### Density of states near the Fermi level and degree of spin polarisation near the Fermi level for a set of crystals of four elements

For 21 crystals of four elements, the density of states near the Fermi level and degree of spin polarisation near the Fermi level were calculated with PBE, using VASP. The values are given in the table below. Prior to these calculations, all structures were relaxed with PBEsol. The values of the mean atomic mass follow directly from the chemical formula and are not calculated results.

```
crystal      structure  mean atomic mass (u)  DOS within 0.2 eV of the Fermi level (states/eV per atom)  degree of spin polarisation (%)
Sr2HfRuO6         C2/m                  55.1                                                       0.27                             98.3
Sr2ZrRuO6         C2/m                  46.4                                                       0.26                             98.2
Y2AlCoO6         P-6m2                  36.0                                                       0.38                             84.3
Ce2AlRuO6       P4/mmm                  50.4                                                       1.28                             79.9
VTl2CS           P-6m2                 100.8                                                       0.55                             68.7
Mn2GaCo4Pb        R-3m                  77.8                                                       0.46                             67.4
Ca2VFeO6        P4/mmm                  28.3                                                       0.27                             47.2
Fe2CoNi3Pt2       Pmm2                  92.1                                                       0.63                             44.6
MnFe3Pd2Pt2       Pmmm                 103.2                                                       1.08                             44.3
NbFePb2O6       P4/mmm                  65.9                                                       0.31                             43.4
Sc2MnSiN4        P-6m2                  28.6                                                       0.25                             39.3
Sr2VFeO6        P4/mmm                  37.8                                                       0.27                             33.2
CaMnAsBr          Pmm2                  62.5                                                       0.23                             29.6
VPdPtSi         Pmc2_1                  95.1                                                       0.82                             29.5
MnGaSe2Cl         P2/m                  63.6                                                       0.18                             20.2
NbV2MoS6            R3                  48.3                                                       0.62                             17.8
Zr2VRu3Si3        Amm2                  69.0                                                       0.62                             16.7
Mn6AlNiC2       P4/mmm                  43.9                                                       0.87                             10.5
RuSnPb2O6       P4/mmm                  73.0                                                       0.33                              5.6
Mn3Ga2Co3N2       Pmmm                  50.9                                                       0.86                              1.2
BaCaRu2O6           Pm                  47.6                                                       0.51                              0.9
```

In this set of crystals, the degree of spin polarisation near the Fermi level shows no clear dependence on the density of states near the Fermi level. The degree of spin polarisation near the Fermi level ranges from 0.9 % for BaCaRu2O6 to 98.3 % for Sr2HfRuO6. For the 3 crystals that contain strontium, the mean degree of spin polarisation near the Fermi level is 76.6 %. For the remaining crystals it is 36.2 %.